Here we list 13 films with (001) faces together with their minimum direct gap, electron affinity and ionisation energy. The values are results of HSE06@PBE calculations that we run in GPAW 26.7.0. All structures come from a prior relaxation with PBEsol.

```
crystal      crystal structure    film  minimum direct gap (eV)  electron affinity (eV)  ionisation energy (eV)
AlH3(001)                 Pnnm   8.6 Å                    3.448                     3.1                   6.449
SiGeO4(001)             P2_1/c   7.0 Å                    4.832                     3.7                   8.521
NaH(001)             rock salt  12.0 Å                    4.865                     0.8                   4.908
AgCl(001)            rock salt  10.9 Å                    3.805                     4.0                   6.551
MgGeO3(001)               C2/c   7.6 Å                    3.706                     4.3                   7.941
NaBr(001)            rock salt  11.9 Å                    5.408                     1.8                   7.230
LuNbO4(001)               P2/c   5.2 Å                    5.979                     2.6                   8.573
GeSnO4(001)             P2_1/c   7.4 Å                    2.330                     6.4                   8.658
BiSeCl(001)               Pnma   7.5 Å                    2.602                     3.8                   6.395
BiPO4(001)                Cmcm  10.8 Å                    5.417                     2.9                   8.358
Bi2Se3(001)               Pnma  11.4 Å                    1.773                     4.1                   5.751
SnO2(001)             P4_2/mnm   6.4 Å                    2.486                     5.9                   8.342
ZrSiO4(001)             I4_1/a  13.1 Å                    6.344                     2.4                   8.725
```

As a rule, where the minimum direct gap is larger, the electron affinity is smaller. Compare LuNbO4(001) with NaH(001): LuNbO4(001) has the larger minimum direct gap, 5.979 eV against 4.865 eV, while its electron affinity of 2.6 eV is larger than the 0.8 eV of NaH(001). The minimum direct gap of SiGeO4(001) (4.832 eV) is close to that of NaH(001) (4.865 eV), while their electron affinities differ clearly: 3.7 eV against 0.8 eV.